### Calculated degree of spin polarisation near the Fermi level, band gap and density of crystals of space group Imm2 that contain oxygen

Using the unnamed code with PBE, we calculated the degree of spin polarisation near the Fermi level, band gap and density of 7 crystals of space group Imm2 that contain oxygen. The results are tabulated here.

```
crystal,degree of spin polarisation (%),band gap (eV),density (g/cm³)
BaRu2PbO6,35.06,0.00,8.240
BaRu2SnO6,17.39,0.00,7.160
HfTiTaO6,95.47,0.00,8.943
Zn3Cu2O5,65.05,0.00,5.538
TiVO4,94.17,0.00,3.960
BaSrRu2O6,38.71,0.00,6.776
BaCaRu2O6,53.62,0.00,6.307
```

No clear relation between density and degree of spin polarisation near the Fermi level is apparent in this table. Across the set, density spans 3.960 g/cm³ (TiVO4) to 8.943 g/cm³ (HfTiTaO6). In general, PBE underestimates band gaps relative to measurement. Calculations of this kind do not show whether all of these crystals can be made, and some exist only on paper.